Listed here are 10 crystals of space group P4/mmm with their Fermi velocity, mean nearest-neighbour distance and density. I obtained every value from PBEsol calculations run in VASP 6.6.1.

```
crystal	mean Fermi velocity (×10⁵ m/s)	mean nearest-neighbour distance (Å)	density (g/cm³)
NbW	7.4	2.668	13.64
ZnAlRe2	5.3	2.648	13.54
NbMoCN	5.3	2.160	8.57
NiRuGe2	4.2	2.553	9.70
HfCrCN	3.8	2.162	10.28
V2SiN	3.6	2.236	5.25
LaZn2Re	3.2	2.639	10.39
Zn2CrFe	2.3	2.540	7.76
ZnCr2Ni	2.2	2.479	7.80
RbVO2	1.5	2.410	4.88
```

As a rule, a higher density goes with a higher Fermi velocity in this table, with some exceptions. LaZn2Re goes against this. Its density is higher than that of NbMoCN (10.39 g/cm³ against 8.57 g/cm³), yet its Fermi velocity is lower (3.2 ×10⁵ m/s against 5.3 ×10⁵ m/s). I find the largest value of density for NbW, 13.64 g/cm³, and the smallest for RbVO2, 4.88 g/cm³.